Calculated values of density of states near the Fermi level and work function for films that contain tungsten

Using PySCF 2.15.1, we computed the density of states near the Fermi level and work function of 7 films that contain tungsten at the WC level. The results are listed in the table. Structural relaxation had been carried out separately with PBE before the properties were computed.

```
crystal         crystal structure                    film  DOS within 0.2 eV of the Fermi level (states/eV per atom)  work function (eV)
TaW2(10-10)                 P-3m1                   3.9 Å                                                      1.218                 4.5
Al2WMoSi2(100)                  –  8 Å, Al at the surface                                                      0.773                 3.2
WMo3Si8(010)                 Immm                   7.9 Å                                                      0.476                 4.6
WMoSi4(100)                     –  8 Å, Si at the surface                                                      0.555                 4.6
WMoSi2As2(100)                  –  8 Å, As at the surface                                                      0.726                 4.7
WMoSi2Ge2(100)                  –  8 Å, Ge at the surface                                                      0.600                 4.3
WMo(010)                     Cmmm                   4.5 Å                                                      1.012                 4.8
```

Across the crystals listed, the work function gives no reliable indication of the density of states near the Fermi level. Values of the density of states near the Fermi level span the interval between 0.476 states/eV per atom, found for WMo3Si8(010), and 1.218 states/eV per atom, found for TaW2(10-10).